All values below come from rVV10 calculations in the unnamed plane-wave code and give the density of states near the Fermi level and mean nearest-neighbour distance of 10 crystals that contain magnesium.

```
crystal	structure	DOS within 0.2 eV of the Fermi level (states/eV per atom)	mean nearest-neighbour distance (Å)
BaMg2Ge2	I4/mmm	0.37	2.92
Li2Mg	cubic Laves	0.52	2.90
MgTiSnTe4	R3m	0.50	2.88
MgAu	CsCl type	0.28	2.88
MgSiTe3	R3m	0.51	2.83
MgSnS2	P4/mmm	0.06	2.81
MgZn2	cubic Laves	0.26	2.77
Mg2FeBr5Cl	P3m1	0.35	2.64
MgCu2	cubic Laves	0.41	2.64
MgGeSe2	P-6m2	0.43	2.59
```

Knowing the density of states near the Fermi level of a crystal here says little about its mean nearest-neighbour distance. The largest mean nearest-neighbour distance belongs to BaMg2Ge2 (2.92 Å), the smallest to MgGeSe2 (2.59 Å).